This table gives the distance to the site's neighbours, substitution energy and density of states near the Fermi level of 6 point defects in crystals that contain iron as calculated with PBEsol in VASP 6.6.1.

\begin{tabular}{lrrrrr}
\hline
crystal & crystal structure & defect & mean distance to neighbours (Å) & substitution energy (eV) & DOS within 0.4 eV of the Fermi level (states/eV per atom) \\
\hline
AlFe2O4 & spinel & Ge-doped, cell of 28 atoms & 1.79 & 3.206 & 0.4 \\
CsFe2As2 & I4/mmm & Si-doped, cell of 25 atoms & 2.26 & 0.918 & 0.8 \\
FeNiAs4 & R-3m & Co-doped, cell of 24 atoms & 2.47 & -0.266 & 0.6 \\
AlFe3 & Fm-3m & Sn-doped, cell of 32 atoms & 2.53 & 1.019 & 1.0 \\
Fe3Sn & Fm-3m & In-doped, cell of 32 atoms & 2.57 & 0.571 & 0.9 \\
VFeRu2 & Heusler & Mo-doped, cell of 32 atoms & 2.60 & 0.922 & 1.0 \\
\hline
\end{tabular}

The density of states near the Fermi level and the distance to the site's neighbours move mostly in the same direction: a higher density of states near the Fermi level usually goes with a larger distance to the site's neighbours. Si-doped CsFe2As2 and Co-doped FeNiAs4 go against this tendency: Si-doped CsFe2As2 has the higher density of states near the Fermi level (0.8 states/eV per atom against 0.6 states/eV per atom), yet its distance to the site's neighbours is smaller, 2.26 Å against 2.47 Å.

The energies listed are for neutral defects, where atoms are exchanged with the pure elements.